**Maximum atomic spin moment and defect formation energy in point defects in crystals that contain gallium**

The maximum atomic spin moment and defect formation energy of 9 point defects in crystals that contain gallium were calculated with PBEsol, using Quantum ESPRESSO, and are collected in the table.

| crystal | crystal structure | defect | max. spin moment of an atom (μB) | defect formation energy (eV) |
|---|---|---|---|---|
| Al3Ga2InN6 | Cm | Al vacancy (site 1 of 3), cell of 35 atoms | 0.453 | 9.46 |
| Al7GaN8 | Cm | Al vacancy (site 2 of 7), cell of 31 atoms | 0.277 | 8.91 |
| ScGa3O6 | Cm | Ga vacancy (site 2 of 3), cell of 29 atoms | 0.554 | 8.88 |
| GaInN2 | P-4m2 | Ga vacancy, cell of 31 atoms | 0.422 | 7.39 |
| GaAl3N4 | Pm | N vacancy (site 1 of 4), cell of 31 atoms | 0.063 | 5.44 |
| VGaHg4O8 | F222 | Hg vacancy (site 2 of 2), cell of 27 atoms | 0.270 | 3.10 |
| AlGa2P3 | P3m1 | Ga-on-P antisite (site 1 of 6), cell of 36 atoms | 0.002 | 2.53 |
| Al2GaIn2As5 | R3m | As-on-Al antisite (site 1 of 2), cell of 30 atoms | 0.001 | 2.02 |
| Ga6Sb3AsP2 | P3m1 | Ga-on-P antisite (site 1 of 2), cell of 36 atoms | 0.001 | 1.68 |

A higher defect formation energy generally goes with a larger maximum atomic spin moment in this set. The tendency does not hold for the Al vacancy in Al3Ga2InN6 relative to the Ga vacancy in ScGa3O6: with 9.46 eV against 8.88 eV, the Al vacancy in Al3Ga2InN6 has the higher defect formation energy, but its maximum atomic spin moment of 0.453 μB is smaller than that of the Ga vacancy in ScGa3O6, 0.554 μB. The 4 crystals that contain nitrogen have a mean defect formation energy of 7.80 eV, the others one of 3.64 eV.

Only neutral defects are treated, and their energies are referenced to the pure elements, with which atoms are exchanged.